Here you will find 10 crystals of three elements together with their shear modulus and volume per atom. Every value comes from a PET-OMAD-S calculation run in UPET 0.3.1.

| crystal | structure | shear modulus (GPa) | volume per atom (Å³) |
|---|---|---|---|
| Nb4Si3C | Pm-3m | 73 | 15.19 |
| CdHgS2 | P6_3mc | 15 | 25.02 |
| Tl2BrCl | Imma | 7 | 33.45 |
| Ta2NbN3 | R32 | 197 | 10.65 |
| NaNbO2 | P6_3/mmc | 93 | 10.87 |
| AlBiO3 | R3c | 75 | 11.02 |
| Cd5SeS4 | Cm | 16 | 25.37 |
| Nb8C3N3 | C222 | 133 | 12.01 |
| Ga4P3N | P-43m | 56 | 17.60 |
| MgZn3Se4 | Cm | 22 | 23.30 |

On the whole, volume per atom and shear modulus move in opposite directions here: a larger volume per atom usually comes with a lower shear modulus. The trend does not hold for Cd5SeS4 and CdHgS2. Cd5SeS4 has a larger volume per atom than CdHgS2 (25.37 Å³ and 25.02 Å³). Its shear modulus of 16 GPa is still higher than the 15 GPa of CdHgS2.